What follows is a table of 12 crystals of four elements together with their minimum direct gaps. The values are not measured but calculated, using r2SCANh as implemented in VASP 6.6.1. The geometries on which these values rest were obtained earlier by relaxation with r2SCAN. The mean atomic mass in the table is not a result of the calculations but follows directly from the chemical formula.

| crystal | minimum direct gap (eV) | mean atomic mass (u) |
|---|---|---|
| Zn2HgTe2Se (P3m1) | 0.995 | 110.9 |
| CaCu2GeTe4 (I-42m) | 1.456 | 93.8 |
| Be2GeSnSb4 (I-4) | 0.865 | 87.1 |
| SrCuTeF (P4/nmm) | 2.514 | 74.4 |
| KHf2BiO6 (I-42m) | 3.612 | 70.1 |
| Ba2HfTiO6 (P4/mmm) | 3.640 | 59.7 |
| Ba2TiSnO6 (P4/mmm) | 3.283 | 53.7 |
| Ga2CuPS2 (I-4m2) | 1.467 | 49.7 |
| YSc2InN4 (C2/m) | 2.265 | 43.7 |
| Sr2ScNbO6 (I4/m) | 4.371 | 40.9 |
| LiLaTi2O6 (P4/mmm) | 3.455 | 33.8 |
| CuCNO (Cm) | 3.777 | 26.4 |

Of the crystals listed, Sr2ScNbO6 has the largest minimum direct gap, 4.371 eV, and Be2GeSnSb4 the smallest, at 0.865 eV. A tendency can be seen between the two properties, in that a higher mean atomic mass usually comes with a smaller minimum direct gap. Compare KHf2BiO6 and YSc2InN4. Although the mean atomic mass of KHf2BiO6 is higher (70.1 u against 43.7 u), its minimum direct gap (3.612 eV) is larger than the 2.265 eV of YSc2InN4.